# Mean nearest-neighbour distance and Fermi velocity across crystals of two elements

For 15 crystals of two elements, mean nearest-neighbour distance and Fermi velocity were calculated with r2SCAN+D3(BJ)-ATM using the unnamed code. The results are tabulated below. The mean atomic mass is derived from the formula rather than computed.

```
crystal     structure  mean nearest-neighbour distance (Å)  mean Fermi velocity (×10⁵ m/s)  mean atomic mass (u)
VAl3           I4/mmm                               2.6377                           2.259                  33.0
PdPt           P4/mmm                               2.7628                           3.464                 150.8
GaS       zinc blende                               2.5119                           3.858                  50.9
LuTe          WC type                               3.0361                           3.870                 151.3
HfAl          WC type                               2.9798                           3.938                 102.7
TiCu           P4/nmm                               2.5699                           3.946                  55.7
VB2            P6/mmm                               1.9075                           5.148                  24.2
NbS         NiAs type                               2.5162                           5.612                  62.5
HgSe        rock salt                               2.8562                           6.277                 139.8
MoP           WC type                               2.4459                           6.457                  63.5
SrSi2          P6/mmm                               2.6718                           6.629                  47.9
SrGe2          P6/mmm                               2.8319                           7.302                  77.6
Al2Sn    antifluorite                               2.8620                           8.175                  57.6
GaS         NiAs type                               2.6163                           8.722                  50.9
Ag2Sn    antifluorite                               2.7888                          11.711                 111.5
```

No clear link between the mean nearest-neighbour distance and the Fermi velocity appears here. VAl3 and SrSi2 have nearly the same mean nearest-neighbour distance (2.6377 Å and 2.6718 Å) but clearly different Fermi velocity (2.259 ×10⁵ m/s and 6.629 ×10⁵ m/s).